# Computed elastic constant C11 and mean nearest-neighbour distance for crystals of four elements

For 12 crystals of four elements, the table gives elastic constant C11 and mean nearest-neighbour distance as calculated with MACE-MPA-0 in MACE 0.3.16. Unlike the other columns, the mean atomic mass comes from the formula, not from the calculations.

| crystal | C11 (GPa) | mean atomic mass (u) | mean nearest-neighbour distance (Å) |
|---|---|---|---|
| InCuAgPd (F-43m) | 103 | 98 | 2.78 |
| Zr2HfSnSe8 (I-4) | 118 | 93 | 2.65 |
| Al2In3BiAs4 (R3m) | 72 | 91 | 2.60 |
| AlInBiP (P3m1) | 46 | 95 | 2.59 |
| TaAlCoCu (P4mm) | 252 | 83 | 2.52 |
| Al3CoNiIr (P3m1) | 322 | 65 | 2.51 |
| MgZr2N3Cl (P4/mmm) | 317 | 41 | 2.22 |
| TaCd2BiO6 (R-3) | 241 | 71 | 2.09 |
| La2MnAlO6 (P4/mmm) | 290 | 46 | 2.07 |
| Si5SnPbC5 (P3m1) | 258 | 44 | 2.00 |
| FeNi2PO6 (R3) | 367 | 30 | 1.82 |
| HgPb2B2O6 (R-3m) | 137 | 67 | 1.73 |

In most cases, the elastic constant C11 is lower where the mean atomic mass is higher. TaAlCoCu runs against this: its mean atomic mass is higher than that of HgPb2B2O6 (83 u against 67 u), yet its elastic constant C11, 252 GPa, is higher than the 137 GPa of HgPb2B2O6. The 3 crystals that contain indium have a mean elastic constant C11 of 74 GPa, the others one of 256 GPa.